We tabulate the maximum shift of a host atom, defect formation energy and density of states near the Fermi level for 9 point defects in crystals that contain lead. Every entry was calculated. The method is PBEsol, and the program is VASP 6.6.1.

| crystal | crystal structure | defect | max. shift of a host atom (Å) | defect formation energy (eV) | DOS within 0.4 eV of the Fermi level (states/eV per atom) |
|---|---|---|---|---|---|
| Pt10Si2SnPb | Pmmm | Sn-on-Si antisite, cell of 28 atoms | 0.150 | 2.161 | 0.2 |
| TiNbPb2O6 | P4/mmm | H interstitial, cell of 31 atoms | 0.550 | 1.137 | 0.2 |
| Na2CdPb | F-43m | Pb-on-Cd antisite, cell of 32 atoms | 0.127 | 0.345 | 0.3 |
| PdPb2 | I4/mcm | Pd vacancy, cell of 23 atoms | 0.021 | 0.089 | 0.5 |
| CdPbTe2 | R-3m | Pb-on-Cd antisite, cell of 28 atoms | 0.145 | -0.159 | 0.1 |
| Y5Pb3 | P6_3/mcm | H interstitial, cell of 33 atoms | 0.022 | -0.799 | 0.7 |
| ZnPd6Pb | P4/mmm | Zn-on-Pd antisite (site 2 of 2), cell of 32 atoms | 0.082 | -0.805 | 0.7 |
| NbPbO3 | cubic perovskite | Pb vacancy, cell of 39 atoms | 0.054 | -1.639 | 0.3 |
| MgPbSeC | R3m | Se-on-C antisite, cell of 28 atoms | 0.403 | -5.325 | 0.2 |

The density of states near the Fermi level mostly falls as the maximum shift of a host atom grows. A few crystals may break this pattern. An exception: the H interstitial in TiNbPb2O6 has a maximum shift of a host atom of 0.550 Å, above the 0.145 Å of the Pb-on-Cd antisite in CdPbTe2. Its density of states near the Fermi level, 0.2 states/eV per atom, is higher than the 0.1 states/eV per atom of the Pb-on-Cd antisite in CdPbTe2.

We treat neutral defects only. Atoms are exchanged with the pure elements in the energies given.